A table of distance to the site's neighbours and change in volume per atom for carbon-doped crystals

For 7 carbon-doped crystals, we calculate the distance to the site's neighbours and change in volume per atom with PBE, running the calculations in VASP 6.6.1, and collect the results in the table below.

| crystal | crystal structure | defect | mean distance to neighbours (Å) | change in volume (%) |
|---|---|---|---|---|
| Al3Ga3As2N4 | Cm | C-doped, cell of 24 atoms | 1.9886 | 0.058 |
| AlGaPN | P3m1 | C-doped, cell of 36 atoms | 2.0253 | -0.144 |
| Si13Ge3 | R3m | C-doped, cell of 32 atoms | 2.0715 | -3.860 |
| Al2GaIn3N6 | P3m1 | C-doped, cell of 36 atoms | 2.0767 | 0.417 |
| Y3Sc2Al2N7 | R3m | C-doped, cell of 42 atoms | 2.2631 | 0.573 |
| Sc3InN4 | P4/mmm | C-doped, −2.4% biaxial strain in the (001) plane, cell of 32 atoms | 2.2644 | 0.500 |
| YN | rock salt | C-doped, cell of 32 atoms | 2.4804 | 0.702 |

C-doped YN has the largest change in volume per atom in the table, 0.702 %, while C-doped Si13Ge3 has the smallest, -3.860 %. Crystals with a larger distance to the site's neighbours mostly have a larger change in volume per atom as well. The trend does not hold for C-doped Si13Ge3 and C-doped Al3Ga3As2N4. The distance to the site's neighbours of C-doped Si13Ge3 (2.0715 Å) exceeds that of C-doped Al3Ga3As2N4 (1.9886 Å), while the change in volume per atom of C-doped Si13Ge3 (-3.860 %) is smaller than the 0.058 % of C-doped Al3Ga3As2N4. The distance to the site's neighbours barely separates C-doped Si13Ge3 (2.0715 Å) from C-doped Al2GaIn3N6 (2.0767 Å). The change in volume per atom does, with -3.860 % against 0.417 %.